# Computed values for crystals of space group R3m: volume per atom, density and band gap

The table lists the volume per atom, density and band gap of 6 crystals of space group R3m. The values were calculated with r2SCAN+D4 in the unnamed code. The column for mean atomic mass is taken from the formula of each crystal. It is not a calculated result.

```
crystal      volume per atom (Å³)  density (g/cm³)  band gap (eV)  mean atomic mass (u)
Bi2Te3                      35.74             7.44           0.62                 160.2
Mg2Zn3Te5                   30.22             4.85           1.97                  88.3
In5As2P3                    26.56             5.11           0.61                  81.7
Al3In2As3P2                 23.77             4.17           1.25                  59.7
Al5As2P3                    21.25             2.95           1.69                  37.8
Ga5As2P3                    20.96             4.68           1.62                  59.1
```

Bi2Te3 has the largest volume per atom in the table (35.74 Å³). The smallest belongs to Ga5As2P3 (20.96 Å³). Crystals with a higher mean atomic mass mostly have a larger volume per atom as well. The tendency does not hold for Ga5As2P3 and Al5As2P3. The mean atomic mass of Ga5As2P3 is higher: 59.1 u against 37.8 u. But its volume per atom is smaller: 20.96 Å³ against 21.25 Å³.